Table of effective hole mass, band gap and electron affinity for single layers

The table lists 6 single layers with their effective hole mass, band gap and electron affinity. All values were calculated with r2SCAN in VASP.

```
crystal         hole mass (mₑ)  band gap (eV)  electron affinity (eV)
YCl3                      2.98          5.646                   3.116
PbBr2                     2.20          3.186                   4.101
Al2GaIn3Te2Se4            0.31          1.917                   3.952
BaIn2Te4                  0.36          0.926                   5.059
Sc4Te3Se3                 0.26          0.811                   4.932
ZrSn2Se6                  0.31          0.639                   5.609
```

The electron affinity and the band gap tend to move in opposite ways. A larger electron affinity usually comes with a smaller band gap. Compare PbBr2 and Al2GaIn3Te2Se4: electron affinity 4.101 eV and 3.952 eV, band gap 3.186 eV and 1.917 eV. Here the crystal with the larger electron affinity has the larger band gap, against the trend. ZrSn2Se6 has the largest electron affinity in the table, 5.609 eV. YCl3 has the smallest, 3.116 eV.